## Table of mean nearest-neighbour distance and work function for films that contain rhodium

The table lists the mean nearest-neighbour distance and work function of 21 films that contain rhodium. All values were calculated with PBE in GPAW.

\begin{tabular}{lrrrr}
\hline
crystal & crystal structure & film & mean nearest-neighbour distance (Å) & work function (eV) \\
\hline
RhPb2(101) & I4/mcm & 6.7 Å & 2.784 & 3.95 \\
Rh2SiGe(100) & Pmn2\_1 & 9.6 Å & 2.411 & 4.62 \\
Rh3Ge2As(100) & – & 9 Å, As at the surface & 2.451 & 4.75 \\
Rh2Ir(11-20) & CdI2 type & 5.4 Å & 2.570 & 4.85 \\
RhSi(001) & P2\_1/c & 5.1 Å & 2.414 & 4.57 \\
MgRh2Bi(10-10) & – & 7 Å, Mg at the surface & 2.676 & 3.83 \\
Rh2SnBi(10-10) & – & 7 Å, Sn at the surface & 2.687 & 4.20 \\
ZnRh2Bi(10-10) & – & 7 Å, Zn at the surface & 2.610 & 4.63 \\
FeRh2(001) & – & 12 Å, Fe at the surface & 2.632 & 4.28 \\
LaRhGe3(100) & I4mm & 4.5 Å & 2.634 & 4.20 \\
Rh2O3(0001) & R-3c & 4.7 Å & 1.962 & 5.09 \\
AuRhPb4(100) & I422 & 14.2 Å & 2.889 & 3.73 \\
AlRh(110) & CsCl type & 10.6 Å & 2.562 & 4.84 \\
Rh3Ge2Sb(100) & – & 9 Å, Sb at the surface & 2.520 & 4.43 \\
Al4CuRh(100) & I422 & 12.1 Å & 2.520 & 4.23 \\
Fe2RhRu(110) & – & 8 Å, Rh at the surface & 2.542 & 4.81 \\
CoRh(11-20) & WC type & 8.0 Å & 2.491 & 4.41 \\
Rh3SiGe2(100) & – & 9 Å, Si at the surface & 2.418 & 4.86 \\
RhGe(001) & Pnma & 6.5 Å & 2.461 & 4.64 \\
RhBi(10-10) & – & 7 Å, Bi at the surface & 2.724 & 4.27 \\
Co2Rh(10-10) & CdI2 type & 11.3 Å & 2.457 & 4.63 \\
\hline
\end{tabular}

In most cases, a larger work function comes with a smaller mean nearest-neighbour distance. An exception is Rh2Ir(11-20). Its work function of 4.85 eV is larger than the 4.57 eV of RhSi(001). Its mean nearest-neighbour distance of 2.570 Å is larger than the 2.414 Å of RhSi(001). Of all crystals here, Rh2O3(0001) has the largest work function, with 5.09 eV. At the other end is AuRhPb4(100), with 3.73 eV.